**Computed minimum direct gap, mean nearest-neighbour distance, effective hole mass and density of crystals that contain lanthanum**

We compute the minimum direct gap, mean nearest-neighbour distance, effective hole mass and density of 6 crystals that contain lanthanum with mBEEF, using VASP, and collect the results in the table.

| crystal | minimum direct gap (eV) | mean nearest-neighbour distance (Å) | hole mass (mₑ) | density (g/cm³) |
|---|---|---|---|---|
| LaInSe3 (Pnma) | 1.315 | 2.7648 | 0.48 | 6.0 |
| LaLu2YO6 (P4/mmm) | 1.645 | 2.2679 | 0.77 | 7.5 |
| LaScSe3 (Pnma) | 1.819 | 2.7493 | 0.43 | 5.3 |
| LaYSe3 (Pnma) | 2.353 | 2.8568 | 0.52 | 5.3 |
| LaYSc2O6 (P4/mmm) | 3.132 | 2.1758 | 0.75 | 5.2 |
| La2MgHfO6 (R3) | 4.969 | 2.1185 | 1.20 | 7.4 |

The effective hole mass ranges from 0.43 mₑ for LaScSe3 to 1.20 mₑ for La2MgHfO6. Crystals with a larger effective hole mass mostly have a smaller mean nearest-neighbour distance.

An exception is LaYSe3, whose effective hole mass of 0.52 mₑ is larger than that of LaScSe3 (0.43 mₑ), while its mean nearest-neighbour distance, 2.8568 Å, is larger than that of LaScSe3, 2.7493 Å. The mean effective hole mass reaches 0.48 mₑ among the 3 crystals that contain selenium and 0.91 mₑ among the rest. These results leave open whether all of the crystals can be made. Several exist only on paper.